Using VASP with HSE06, we computed the ionisation energy and minimum direct gap of 9 films with (001) faces that contain oxygen. The table gives the values. We did not relax the structures again. They had been relaxed earlier with PBEsol.

| crystal | crystal structure | film | ionisation energy (eV) | minimum direct gap (eV) |
|---|---|---|---|---|
| Mg3Ge2O5(001) | – | 10 Å, Ge at the surface | 5.60 | 3.42 |
| Zr3Se2O4(001) | – | 8 Å, Se at the surface | 6.32 | 1.81 |
| TiO2(001) | rutile | 4.4 Å | 6.33 | 3.07 |
| MgO(001) | rock salt | 8.4 Å | 6.36 | 4.95 |
| LiAlO2(001) | P4_12_12 | 9.4 Å | 7.49 | 5.46 |
| NbInO4(001) | P2/c | 10.3 Å | 7.82 | 4.25 |
| TiGeO4(001) | I4_1/a | 10.2 Å | 8.32 | 4.41 |
| HfO2(001) | – | 8 Å, O at the surface | 8.32 | 5.78 |
| CO2(001) | P4_12_12 | 4.2 Å | 10.63 | 7.59 |

There was a general trend in the table for the minimum direct gap to be larger when the ionisation energy was higher. Comparing NbInO4(001) with MgO(001) gave an exception. NbInO4(001) had a higher ionisation energy, 7.82 eV against 6.36 eV, and still a minimum direct gap that was smaller, 4.25 eV against 4.95 eV. Likewise, TiGeO4(001) had a higher ionisation energy than LiAlO2(001), 8.32 eV as opposed to 7.49 eV, while the minimum direct gap of TiGeO4(001) was smaller than that of LiAlO2(001), 4.41 eV as opposed to 5.46 eV. The minimum direct gap was largest for CO2(001) (7.59 eV) and smallest for Zr3Se2O4(001) (1.81 eV).